**Gap between filled and empty levels, outward shift of the neighbours, defect formation energy and maximum shift of a host atom of point defects in crystals that contain zinc**

We calculated the gap between filled and empty levels, outward shift of the neighbours, defect formation energy and maximum shift of a host atom of 11 point defects in crystals that contain zinc. The method was PBEsol, and the program was VASP 6.6.1.

| crystal | crystal structure | defect | gap between filled and empty levels (eV) | mean outward shift of neighbours (Å) | defect formation energy (eV) | max. shift of a host atom (Å) |
|---|---|---|---|---|---|---|
| MgZnTe2 | P3m1 | Zn vacancy, cell of 35 atoms | 0.00 | -0.105 | 2.578 | 0.38 |
| Mg3ZnO4 | Pm | O vacancy (site 2 of 4), cell of 31 atoms | 2.24 | -0.051 | 5.446 | 0.29 |
| Zn2SnO4 | spinel | O vacancy, cell of 27 atoms | 0.61 | 0.041 | 2.654 | 0.23 |
| MgZn3O4 | Amm2 | Zn vacancy (site 2 of 2), cell of 31 atoms | 0.00 | 0.205 | 5.657 | 0.22 |
| Zn2SeS | Cm | Zn vacancy (site 1 of 6), cell of 35 atoms | 0.00 | -0.142 | 3.233 | 0.18 |
| ZnCd2HgTe4 | P3m1 | Hg-on-Zn antisite, cell of 32 atoms | 0.14 | 0.131 | 0.399 | 0.14 |
| InGaZnO4 | R3m | In-on-Zn antisite, cell of 28 atoms | 0.00 | 0.085 | 0.821 | 0.11 |
| MgZnSe2 | P3m1 | Zn-on-Mg antisite (site 2 of 3), cell of 36 atoms | 1.52 | -0.093 | 1.097 | 0.11 |
| ZnSiN2 | R-3m | Si-on-Zn antisite, cell of 28 atoms | 0.75 | 0.010 | 2.182 | 0.07 |
| MgZnSi2N4 | P2_1 | Mg-on-Zn antisite, cell of 32 atoms | 3.73 | 0.023 | -1.538 | 0.05 |
| MgZn4CdO6 | Cm | Mg-on-Zn antisite (site 3 of 4), cell of 24 atoms | 0.76 | -0.006 | -2.466 | 0.01 |

Crystals with a larger maximum shift of a host atom mostly have a higher defect formation energy as well. There are exceptions. Among the departures from this tendency is the Zn vacancy in MgZnTe2. Its maximum shift of a host atom of 0.38 Å exceeds the 0.22 Å of the Zn vacancy in MgZn3O4, whereas its defect formation energy (2.578 eV) is lower than the 5.657 eV found for the Zn vacancy in MgZn3O4. The maximum shift of a host atom ranges from 0.01 Å for the Mg-on-Zn antisite in MgZn4CdO6 to 0.38 Å for the Zn vacancy in MgZnTe2. The defects are neutral. Their energies are for atoms exchanged with the pure elements.